### Table of minimum direct gaps for crystals that contain selenium

The following table holds results for 12 crystals that contain selenium, namely their minimum direct gaps. These were computed with LDA in PySCF 2.15.1. The calculations start from structures that were relaxed earlier with PBEsol. No calculation is involved in the mean atomic mass, which is obtained from the formula.

```
crystal         structure  mean atomic mass (u)  minimum direct gap (eV)
Sn2Pb8Te5Se5           Cm                   146                    0.222
Ge2SnTe2Se             Cm                   100                    0.265
CdSe          zinc blende                    96                    0.320
Pb2TeSe            Pmc2_1                   155                    0.345
Pb3TeSeS             I4mm                   143                    0.375
Cd8Se3S5             P3m1                    81                    0.430
Cd2SeS               P3m1                    84                    0.488
ZnSe             wurtzite                    72                    1.162
VCu3Se4             P-43m                    70                    1.216
Zn2SeS                R3m                    60                    1.280
LaSeF            P6_3/mmc                    79                    1.567
Mg2SeS               P3m1                    40                    2.448
```

At 2.448 eV, the minimum direct gap of Mg2SeS is the largest in this set, while Sn2Pb8Te5Se5 has the smallest minimum direct gap, 0.222 eV. Across most of the table, the crystals with a larger minimum direct gap are the ones with a lower mean atomic mass. This does not hold for Pb2TeSe and Ge2SnTe2Se. Although Pb2TeSe has the larger minimum direct gap of the two (0.345 eV against 0.265 eV), its mean atomic mass is higher, at 155 u against 100 u.